## Crystals of space group P4/mmm: minimum optical phonon frequency, bulk modulus and Poisson's ratio

Given: the minimum optical phonon frequency, bulk modulus and Poisson's ratio of 8 crystals of space group P4/mmm, as calculated with MACE-MPA-0 in MACE.

```
crystal    min. optical phonon at Γ (cm⁻¹)  bulk modulus (GPa)  Poisson's ratio
La2PN                                 -197               85.53             0.25
ZnCdO2                                 -99              146.20             0.34
Sr2ZrRuO6                              -79              156.10             0.30
ScGaN2                                 -47              192.04             0.26
TiVSi2                                  26              113.78             0.32
FeAuPd6                                 87              156.48             0.34
TiTaW2                                 106              204.17             0.36
VAlCo2                                 106              182.38             0.38
```

As a tendency, the Poisson's ratio is higher where the minimum optical phonon frequency is higher. ScGaN2 breaks this tendency: its minimum optical phonon frequency is higher than that of ZnCdO2 (-47 cm⁻¹ against -99 cm⁻¹), yet its Poisson's ratio is lower (0.26 against 0.34). Where a frequency in the table is negative, it is imaginary, so the structure cannot be stable in this form.